For 14 crystals of two elements, the band gaps listed here come from calculations with PBEsol+D3, carried out in GPAW. All values refer to crystal structures that were relaxed beforehand with r2SCAN. The mean atomic mass listed in the table is not a result of the calculations. It follows directly from the chemical formula.

| crystal | structure | mean atomic mass (u) | band gap (eV) |
|---|---|---|---|
| SnO2 | P3_221 | 50 | 1.781 |
| HgAs2 | I4_122 | 117 | 0.000 |
| TlBi | zinc blende | 207 | 0.000 |
| InSb | zinc blende | 118 | 0.000 |
| La2O3 | Ia-3 | 65 | 3.413 |
| Ga2O3 | C2/m | 37 | 2.195 |
| SiC | zinc blende | 20 | 1.264 |
| SnO2 | I4_1/amd | 50 | 1.356 |
| In2S | Pn-3m | 87 | 0.000 |
| In2O3 | Pnma | 56 | 0.323 |
| Au5Sn | R32 | 184 | 0.000 |
| SnO2 | Fddd | 50 | 2.032 |
| CN | Pnnm | 13 | 3.771 |
| Al5In3 | P2/m | 60 | 0.000 |

The 4 crystals in the table that contain indium have a mean band gap of 0.081 eV, compared with 1.581 eV for the rest. The band gap and the mean atomic mass tend to pull in opposite directions: where the band gap is larger, the mean atomic mass is usually lower. The comparison between La2O3 and SiC breaks the pattern. The band gap is 3.413 eV for La2O3 and 1.264 eV for SiC, but the mean atomic mass of La2O3, 65 u, is higher than the 20 u found for SiC.

Band gaps calculated with PBEsol+D3 are usually smaller than the measured ones.